The table below lists density, Poisson's ratio and volume per atom for 9 crystals of space group P3m1, calculated with MACE-MPA-0 in MACE 0.3.16. The mean atomic mass needs no calculation, since it follows from the formula of each crystal.

<table>
<tr><th>crystal</th><th>mean atomic mass (u)</th><th>density (g/cm³)</th><th>Poisson's ratio</th><th>volume per atom (Å³)</th></tr>
<tr><td>MgZn4CuO6</td><td>37</td><td>5.02</td><td>0.376</td><td>12.273</td></tr>
<tr><td>Co2Ir</td><td>103</td><td>13.85</td><td>0.288</td><td>12.397</td></tr>
<tr><td>Si3Sn5</td><td>85</td><td>4.78</td><td>0.359</td><td>29.419</td></tr>
<tr><td>YNbN2</td><td>52</td><td>7.01</td><td>0.268</td><td>12.429</td></tr>
<tr><td>MgZn4Cd3O8</td><td>47</td><td>5.57</td><td>0.373</td><td>13.987</td></tr>
<tr><td>In2Co3Cu3Ag3Pd</td><td>86</td><td>8.50</td><td>0.361</td><td>16.714</td></tr>
<tr><td>CuAg2Bi</td><td>122</td><td>9.73</td><td>0.442</td><td>20.831</td></tr>
<tr><td>Mn3Co5</td><td>57</td><td>8.91</td><td>0.302</td><td>10.708</td></tr>
<tr><td>Ti2Si3C5</td><td>24</td><td>3.42</td><td>0.299</td><td>11.647</td></tr>
</table>

The density is highest for Co2Ir, with 13.85 g/cm³, and lowest for Ti2Si3C5, with 3.42 g/cm³. In most pairs of crystals, the one with the higher mean atomic mass also has the higher density. For Si3Sn5 and YNbN2 the order is different: Si3Sn5 has the higher mean atomic mass (85 u versus 52 u), while its density (4.78 g/cm³) is lower than that of YNbN2 (7.01 g/cm³). Si3Sn5 has the heavier atoms, yet it is less dense than YNbN2. The volume per atom settles this: 29.419 Å³ for Si3Sn5 against 12.429 Å³ for YNbN2. Because density is mass per atom over volume per atom, the larger volume is the whole reason.